## A comparison of density of states near the Fermi level and substitution energy among boron-doped crystals

For each of 10 boron-doped crystals, we calculated the density of states near the Fermi level and substitution energy with r2SCAN+rVV10, using the unnamed plane-wave code.

| crystal | crystal structure | defect | DOS within 0.4 eV of the Fermi level (states/eV per atom) | substitution energy (eV) |
|---|---|---|---|---|
| Si7C | C2/m | B-doped, cell of 32 atoms | 0.10 | −0.69 |
| Ta4NbC4 | I4/m | B-doped, cell of 36 atoms | 0.33 | 0.30 |
| Y4HfN5 | I4/m | B-doped, cell of 30 atoms | 0.11 | 4.18 |
| Co3CuN | Pm-3m | B-doped, cell of 40 atoms | 0.53 | 1.20 |
| Ge2Sb2Te5 | P-3m1 | B-doped, cell of 36 atoms | 0.34 | 2.10 |
| NbMo3C2N2 | P3m1 | B-doped, cell of 32 atoms | 0.29 | 0.34 |
| W2N3 | P6_3/mmc | B-doped, cell of 40 atoms | 0.21 | −4.13 |
| Nb2Si3C5 | P3m1 | B-doped, cell of 40 atoms | 0.32 | 0.99 |
| WN | WC type | B-doped, cell of 36 atoms | 0.46 | −1.35 |
| GeSn6C5 | P3m1 | B-doped, cell of 36 atoms | 0.05 | −1.07 |

Across the table, the substitution energy does not follow the density of states near the Fermi level in any obvious way. B-doped GeSn6C5 and B-doped Co3CuN mark the lower and upper limits of the density of states near the Fermi level, with 0.05 states/eV per atom and 0.53 states/eV per atom respectively.

All defects considered here are neutral. Their energies refer to exchanging atoms with the pure elements.